**Calculated maximum atomic spin moment and maximum gap near the Fermi level for point defects in crystals that contain oxygen**

This table collects 9 point defects in crystals that contain oxygen. Their maximum atomic spin moment and maximum gap near the Fermi level were calculated with SIESTA at the vdW-DF level. Structure relaxation was done in an earlier step, using PBEsol.

| crystal | crystal structure | defect | max. spin moment of an atom (μB) | max. gap near the Fermi level (eV) |
|---|---|---|---|---|
| ZrHf3O8 | Pmm2 | 3.12% N | 0.6 | 3.320 |
| HfTiO4 | Pmc2_1 | Sc-doped, cell of 24 atoms | 0.2 | 3.025 |
| ScInSi2O7 | C2 | 14.3% N | 0.8 | 1.964 |
| ZrO2 | I4_1/amd | P-doped, cell of 30 atoms | 0.7 | 1.124 |
| TiMnO3 | R-3 | Ti-on-Mn antisite, cell of 40 atoms | 4.3 | 0.673 |
| MgZn3O4 | I-42m | Ni-doped, cell of 32 atoms | 1.6 | 0.634 |
| MnO | R-3m | O vacancy, cell of 27 atoms | 4.4 | 0.554 |
| BaSrZrTiO6 | F-43m | O interstitial, cell of 31 atoms | 1.1 | 0.449 |
| NiWO4 | P2/c | Cu-doped, cell of 24 atoms | 1.5 | 0.368 |

At the upper end of the maximum gap near the Fermi level range is ZrHf3O8 with 3.12% N, with 3.320 eV. At the lower end is Cu-doped NiWO4, with 0.368 eV. Looking at maximum atomic spin moment and maximum gap near the Fermi level side by side, most crystals with a larger maximum atomic spin moment show a smaller maximum gap near the Fermi level. An example that goes the other way: the maximum atomic spin moment of the Ti-on-Mn antisite in TiMnO3 (4.3 μB) is larger than that of the O interstitial in BaSrZrTiO6 (1.1 μB), and still the Ti-on-Mn antisite in TiMnO3 has a larger maximum gap near the Fermi level, 0.673 eV compared with 0.449 eV. A further case is the O vacancy in MnO compared with Cu-doped NiWO4. Here the O vacancy in MnO has the larger maximum atomic spin moment, 4.4 μB against 1.5 μB, and still its maximum gap near the Fermi level (0.554 eV) is larger than that of Cu-doped NiWO4 (0.368 eV).